**The formation energies of crystals that contain tungsten**

The table below gives the formation energies of 10 crystals that contain tungsten, calculated with r2SCAN in VASP. The mean atomic mass is not a calculated result but follows from the formula.

| crystal | structure | formation energy (eV/atom) | mean atomic mass (u) |
|---|---|---|---|
| CrWO6 | P4/mmm | -1.68 | 41 |
| WSiO4 | Pnc2 | -2.22 | 46 |
| HfTi2WO8 | Cmmm | -3.12 | 49 |
| HfWO5 | Pmc2_1 | -2.69 | 63 |
| Ti6VW3Si6 | P312 | -0.65 | 66 |
| Ta3WO8 | C2/m | -2.61 | 71 |
| K2WBr5Cl | I4mm | -1.31 | 77 |
| Ta3W3C5 | Cm | -0.29 | 105 |
| WMo8 | I4/mmm | 0.00 | 106 |
| TaNb4W2Mo3 | Amm2 | -0.07 | 121 |

Crystals with a higher mean atomic mass tend to have a higher formation energy as well. Compare HfWO5 with CrWO6: the mean atomic mass is 63 u for HfWO5 and 41 u for CrWO6, so higher for HfWO5, whereas the formation energy of HfWO5, -2.69 eV/atom, is lower than that of CrWO6, -1.68 eV/atom. The formation energy ranges from -3.12 eV/atom for HfTi2WO8 to 0.00 eV/atom for WMo8. For the 5 crystals that contain oxygen, the formation energy averages -2.46 eV/atom. The remaining entries average -0.46 eV/atom.